## Crystals of space group R3c: calculated net spin moments per atom

Calculations with PBEsol in Quantum ESPRESSO 7.5 yielded the net spin moments per atom of 8 crystals of space group R3c, which are listed below. The values of the mean atomic mass derive from the formula of each crystal, not from the calculations.

```
crystal,net moment per atom (μB),mean atomic mass (u)
VCrO3,0.200,30.19
TiVO3,0.273,29.36
MnPtO3,0.000,59.60
MnGeO3,0.000,35.11
LiVF3,0.600,22.98
GaFeO3,1.000,34.71
CuSnO3,0.200,46.05
MnSnO3,0.000,44.33
```

- A similar mean atomic mass does not imply a similar net spin moment per atom, as MnGeO3 (35.11 u, 0.000 μB) and GaFeO3 (34.71 u, 1.000 μB) show.
- In general, a higher mean atomic mass is accompanied by a smaller net spin moment per atom.
- An exception is GaFeO3: its mean atomic mass (34.71 u) is higher than that of TiVO3 (29.36 u), yet its net spin moment per atom (1.000 μB) is larger than that of TiVO3 (0.273 μB).
- The 3 crystals that contain manganese have a mean net spin moment per atom of 0.000 μB, compared with 0.455 μB for the remainder.